# Crystals of space group F-43m and their maximum atomic spin moments

Below you'll find 7 crystals of space group F-43m with their maximum atomic spin moments. These are calculated values. The method was vdW-DF-C09, run in SIESTA 5.4.2. The geometries come from an earlier relaxation with PBEsol. That is not the method behind the values here. The mean atomic mass was not calculated. It is read off from the formula of each crystal.

\begin{tabular}{lrr}
\hline
crystal & mean atomic mass (u) & max. spin moment of an atom (μB) \\
\hline
KLaHfFeO6 & 50.8 & 1.6 \\
FeCoNi2 & 58.0 & 2.7 \\
Mn5ZnO8 & 33.4 & 4.1 \\
ZnFe5O8 & 33.8 & 3.7 \\
CsLaTaFeO6 & 60.5 & 4.0 \\
NaLaTaFeO6 & 49.5 & 3.7 \\
KLaTaFeO6 & 51.1 & 3.9 \\
\hline
\end{tabular}

The largest maximum atomic spin moment belongs to Mn5ZnO8, with 4.1 μB. The smallest belongs to KLaHfFeO6, with 1.6 μB. Sorting by maximum atomic spin moment doesn't bring the mean atomic mass into any clear order. Split the table by whether the crystals contain tantalum. The 3 that do average 3.9 μB in maximum atomic spin moment, the others 3.0 μB.